I used VASP 6.6.1 with PBE to calculate the density, volume per atom and band gap of 10 crystals of space group I-42m. The table collects the results.

| crystal | density (g/cm³) | volume per atom (Å³) | band gap (eV) |
|---|---|---|---|
| Hf3NbO8 | 9.37 | 11.17 | 0.00 |
| Ta3GeO8 | 8.86 | 11.61 | 0.00 |
| SrTi2SnO6 | 5.40 | 12.23 | 1.30 |
| LaLuSc2O6 | 6.46 | 12.84 | 3.46 |
| Zr2InAgO6 | 6.29 | 13.23 | 1.03 |
| Ga4SbAs3 | 5.14 | 25.26 | 0.00 |
| Li3PTe4 | 3.89 | 30.01 | 0.79 |
| Li3AsTe4 | 4.06 | 31.00 | 0.48 |
| Li3SbTe4 | 4.14 | 32.78 | 0.72 |
| GaInAg2Te4 | 5.68 | 33.30 | 0.00 |

- Crystals with a higher density mostly have a smaller volume per atom.
- One deviation concerns GaInAg2Te4 and Li3PTe4: with 5.68 g/cm³ against 3.89 g/cm³, GaInAg2Te4 has the higher density, yet its volume per atom, 33.30 Å³, is larger than the 30.01 Å³ of Li3PTe4.
- Because the atoms of GaInAg2Te4 weigh 113.8 u on average and those of Li3PTe4 weigh 70.3 u, GaInAg2Te4 ends up denser, even with more volume per atom.
- No crystal here has a density above that of Hf3NbO8 (9.37 g/cm³) or below that of Li3PTe4 (3.89 g/cm³).
- For Li3PTe4 3.89 g/cm³, Li3AsTe4 4.06 g/cm³, Li3SbTe4 4.14 g/cm³, I find the density rising with each step down the group.